Crystals of space group Immm: lattice parameter c, electron–phonon coupling constant and maximum zone-centre phonon frequency without LO shift

Using the unnamed code and PBEsol, the lattice parameter c, electron–phonon coupling constant and maximum zone-centre phonon frequency without LO shift were calculated for 9 crystals of space group Immm, as listed in the table below. The mean atomic mass in the table is not a calculated result. It follows directly from the formula.

```
crystal   c (Å)  mean atomic mass (u)  electron–phonon coupling λ  max. phonon at Γ, no LO shift (cm⁻¹)
Zr3CN2    9.757                    52                        0.52                                581.55
HfTi2C3   9.338                    52                        0.21                                680.21
Au2Pt     8.549                   196                        0.12                                142.96
PtRu2     8.166                   132                        0.38                                213.16
PtRh2     8.120                   134                        0.41                                198.68
Sc2AlSi2  7.981                    35                        0.31                                432.52
NiRh2     7.794                    88                        0.35                                233.95
Nb2CoSi2  7.734                    60                        0.34                                489.78
Nb2CuSi2  7.579                    61                        0.35                                462.18
```

Looking at the electron–phonon coupling constant, Au2Pt is at the low end of the table with 0.12 and Zr3CN2 at the high end with 0.52. No clear link between the mean atomic mass and the electron–phonon coupling constant shows up in these results.